The table lists mean nearest-neighbour distance, minimum optical phonon frequency and minimum direct gap for 6 crystals of space group Imma. We compute all values with PBE in the unnamed code.

<table>
<tr><th>crystal</th><th>mean nearest-neighbour distance (Å)</th><th>min. optical phonon at Γ (cm⁻¹)</th><th>minimum direct gap (eV)</th></tr>
<tr><td>ZrSnS4</td><td>2.58</td><td>10.1</td><td>0.3</td></tr>
<tr><td>HfSnS4</td><td>2.57</td><td>28.2</td><td>0.3</td></tr>
<tr><td>YAlO3</td><td>1.97</td><td>111.2</td><td>4.4</td></tr>
<tr><td>MgAl2O4</td><td>1.86</td><td>222.1</td><td>4.6</td></tr>
<tr><td>Si2GeN4</td><td>1.84</td><td>168.4</td><td>1.9</td></tr>
<tr><td>SiO2</td><td>1.62</td><td>-65.8</td><td>5.4</td></tr>
</table>

The mean nearest-neighbour distance spans from 1.62 Å for SiO2 to 2.58 Å for ZrSnS4. We see a general tendency for a larger mean nearest-neighbour distance to go with a smaller minimum direct gap. YAlO3 and Si2GeN4 do not fit the tendency. With the larger mean nearest-neighbour distance (1.97 Å against 1.84 Å), YAlO3 still has the larger minimum direct gap (4.4 eV against 1.9 eV). MgAl2O4 matches Si2GeN4 closely in mean nearest-neighbour distance (1.86 Å against 1.84 Å) but not in minimum direct gap, where it has 4.6 eV against 1.9 eV.

The table lists imaginary frequencies as negative numbers. Where one appears, the structure is not stable in this form.